The table lists band gap and density for 10 crystals of four elements, calculated with r2SCAN in the unnamed plane-wave code.

| crystal | structure | band gap (eV) | density (g/cm³) |
|---|---|---|---|
| TaNb3C2N2 | I4/mmm | 0.000 | 9.696 |
| ZrHfCrN3 | P3m1 | 0.000 | 9.284 |
| Hf2Ti3VN6 | Cm | 0.000 | 8.630 |
| ZrCrMoN3 | P3m1 | 0.000 | 7.465 |
| AlIn2BN4 | Cm | 0.961 | 5.831 |
| Al3Ga2InAs6 | Cm | 1.252 | 4.580 |
| K2AlInTe4 | I-42m | 1.697 | 4.453 |
| Al2CuAgS4 | I-42m | 1.822 | 3.726 |
| Cs2Ca2AsP | P4mm | 1.945 | 3.474 |
| Cs2Sn2Br5Cl | Pmc2_1 | 2.840 | 4.243 |

Of all entries, TaNb3C2N2 has the highest density (9.696 g/cm³) and Cs2Ca2AsP the lowest density (3.474 g/cm³). Crystals with a larger band gap mostly have a lower density.

Cs2Sn2Br5Cl and Al2CuAgS4 go against this. The band gap is 2.840 eV for Cs2Sn2Br5Cl and 1.822 eV for Al2CuAgS4, while the density is 4.243 g/cm³ for Cs2Sn2Br5Cl and 3.726 g/cm³ for Al2CuAgS4, so Cs2Sn2Br5Cl has the higher density despite its larger band gap. The 5 crystals that contain nitrogen have a mean density of 8.181 g/cm³. The others average 4.095 g/cm³.